The table below lists the transverse speed of sound, formation energy and Poisson's ratio of 8 crystals that contain zirconium. All values were calculated with MACE-MPA-0+D3(BJ) in MACE.

| crystal | structure | transverse speed of sound (km/s) | formation energy (eV/atom) | Poisson's ratio |
|---|---|---|---|---|
| Sc4ZrHfO10 | Amm2 | 3.8 | -3.726 | 0.3214 |
| Y2ZrO5 | C2/c | 3.3 | -3.670 | 0.3268 |
| Zr3Hf3Si2O16 | F222 | 3.5 | -3.498 | 0.3363 |
| Ba3Zr2TiO9 | P-3m1 | 3.9 | -3.414 | 0.2576 |
| KLaZr2O6 | Pmm2 | 3.6 | -3.377 | 0.2916 |
| BaCaZr2O6 | Fm-3m | 4.1 | -3.377 | 0.2713 |
| Mg4ZrSnO8 | P2/m | 4.2 | -2.795 | 0.2651 |
| Zr4BiSb3O14 | R-3m | 3.4 | -2.473 | 0.3111 |

The table suggests an inverse connection between transverse speed of sound and Poisson's ratio. Crystals with a higher transverse speed of sound usually show a lower Poisson's ratio. Not every crystal fits this picture. For Sc4ZrHfO10 the transverse speed of sound is 3.8 km/s, which is higher than the 3.6 km/s of KLaZr2O6, but for KLaZr2O6 the Poisson's ratio is 0.2916, and that of Sc4ZrHfO10, 0.3214, is higher. Among these crystals, the transverse speed of sound is highest for Mg4ZrSnO8 and lowest for Y2ZrO5, with values of 4.2 km/s and 3.3 km/s respectively.